# Calculated maximum gap near the Fermi level, distance to the site's neighbours and maximum atomic spin moment for point defects in crystals that contain oxygen

Here we give calculated maximum gap near the Fermi level, distance to the site's neighbours and maximum atomic spin moment for 10 point defects in crystals that contain oxygen. All values come from WC runs in SIESTA 5.4.2.

| crystal | crystal structure | defect | max. gap near the Fermi level (eV) | mean distance to neighbours (Å) | max. spin moment of an atom (μB) |
|---|---|---|---|---|---|
| MgZnO2 | R-3m | N-doped, +2.4% biaxial strain in the (0001) plane, cell of 28 atoms | 1.77 | 2.14 | 0.6 |
| LuYTa2O8 | P2 | Ti-doped, cell of 24 atoms | 3.57 | 2.03 | 0.1 |
| SiO2 | C2 | Al-doped, cell of 24 atoms | 5.99 | 1.76 | 0.2 |
| NaH3SO5 | Cc | 5% N | 3.37 | 1.06 | 0.8 |
| HfTi3O8 | Cmmm | V-doped, cell of 24 atoms | 1.28 | 1.93 | 0.8 |
| Ca2WMoO8 | C2 | 6.25% N | 2.05 | 1.85 | 0.6 |
| HfTi2SiO8 | Pm | 6.25% F | 1.91 | 2.18 | 0.3 |
| LaYNb2O8 | C2 | Ti-doped, cell of 24 atoms | 3.29 | 1.87 | 0.1 |
| LiLaSO | P4/nmm | 12.5% Hf | 2.39 | 2.05 | 0.5 |
| Ta3VO10 | Pm | 10% N | 0.32 | 1.97 | 0.9 |

Across the table, maximum gap near the Fermi level and maximum atomic spin moment mostly move in opposite directions, a larger maximum gap near the Fermi level usually meaning a smaller maximum atomic spin moment. Despite a maximum gap near the Fermi level of 3.37 eV, larger than the 1.91 eV of HfTi2SiO8 with 6.25% F, NaH3SO5 with 5% N has a maximum atomic spin moment of 0.8 μB, which is larger than the 0.3 μB of HfTi2SiO8 with 6.25% F. Of all entries, Al-doped SiO2 has the largest maximum gap near the Fermi level, at 5.99 eV, and Ta3VO10 with 10% N the smallest, at 0.32 eV.